## Mean nearest-neighbour distance, density of states near the Fermi level and density for crystals of four elements

For 7 crystals of four elements I ran PBEsol calculations in VASP 6.6.1. The table shows the resulting mean nearest-neighbour distance, density of states near the Fermi level and density. The mean atomic mass in the table is taken from the formula and is not a calculation result.

| crystal | structure | mean nearest-neighbour distance (Å) | mean atomic mass (u) | DOS within 0.2 eV of the Fermi level (states/eV per atom) | density (g/cm³) |
|---|---|---|---|---|---|
| YInPt2Bi | P4/nmm | 2.759 | 160.57 | 0.567 | 11.649 |
| YInPt2Sb | P4/nmm | 2.737 | 143.13 | 0.588 | 10.811 |
| ZrCdPbTe4 | R3m | 2.910 | 131.60 | 0.351 | 7.229 |
| InNi3PdBi | P3m1 | 2.562 | 101.05 | 0.643 | 11.358 |
| Cd5TeSe2S2 | I4mm | 2.696 | 91.17 | 0.138 | 6.724 |
| AlGaInAs3 | I4mm | 2.534 | 72.72 | 0.341 | 5.677 |
| TiNb3Al2C2 | P3m1 | 2.322 | 50.57 | 0.379 | 5.944 |

The mean atomic mass and the density follow each other fairly well: a higher mean atomic mass mostly means a higher density, with some exceptions. It doesn't hold for every pair. For YInPt2Sb I get a mean atomic mass of 143.13 u and a density of 10.811 g/cm³, for InNi3PdBi a mean atomic mass of 101.05 u and a density of 11.358 g/cm³, so YInPt2Sb has the higher mean atomic mass but its density is lower. Although its atoms are heavier, YInPt2Sb is the less dense of the two because they take up more room: 22.0 Å³ per atom against 14.8 Å³ for InNi3PdBi. YInPt2Bi has the highest density in the table at 11.649 g/cm³, and AlGaInAs3 has the lowest density at 5.677 g/cm³.